Calculations with MACE-MPA-0 in MACE have now been completed for 20 crystals that contain iridium, and the table presents the resulting mean nearest-neighbour distance and density. Unlike the other columns, the mean atomic mass was not calculated but derived from the formula. The present calculations do not address whether all of these crystals can be made. Certain of them exist only on paper.

```
crystal	mean nearest-neighbour distance (Å)	density (g/cm³)	mean atomic mass (u)
PtIr3 (Cu3Au type)	2.74	21.966	193
HfIr3 (Cu3Au type)	2.81	20.004	189
Ir3Mo (Cu3Au type)	2.74	19.167	168
Ir6Si2Ge (P-62m)	2.41	16.474	142
LuIr3B2 (P6/mmm)	2.34	16.095	129
AlGaIr2 (P4/mmm)	2.62	14.356	120
Ir8Si7Ge (R3)	2.48	14.023	113
Ta2Co5Ir (Amm2)	2.52	13.826	106
Pd2Ir2SiGe (P3m1)	2.47	12.716	116
Ni2CuIr (Cmcm)	2.55	12.708	93
Ir6MoSi6 (P6/mmm)	2.46	12.624	109
PtIrSi2 (Pmn2_1)	2.43	12.386	111
Ti2Cu3IrW2 (I4mm)	2.60	12.189	106
MnIrSi (Pnma)	2.43	10.882	92
LiAuIr2O6 (R3)	2.01	10.284	68
PdIrSi2 (Pmn2_1)	2.42	10.047	89
IrMoTe2Se2 (P2/m)	2.57	8.767	117
Ba2LaIrO6 (R-3)	2.20	7.195	70
Ba2CaIrO6 (Fm-3m)	2.19	6.622	60
NaSr6LiIr2O12 (R32)	2.18	5.968	51
```

A higher density is, for the most part, accompanied by a higher mean atomic mass. The comparison of Ni2CuIr with IrMoTe2Se2 runs against this tendency. Although the density of Ni2CuIr is higher, at 12.708 g/cm³ compared with 8.767 g/cm³, its mean atomic mass of 93 u is lower than the 117 u of IrMoTe2Se2. The comparison of IrMoTe2Se2 with Ni2CuIr shows heavier atoms for IrMoTe2Se2, yet a lower density. This follows from the greater room its atoms occupy, a volume per atom of 22.1 Å³, as against 12.2 Å³. Among all entries, the density is highest for PtIr3, with 21.966 g/cm³, and lowest for NaSr6LiIr2O12, with 5.968 g/cm³. For the 4 entries that contain oxygen, the mean density amounts to 7.517 g/cm³, as against 14.264 g/cm³ for the remainder.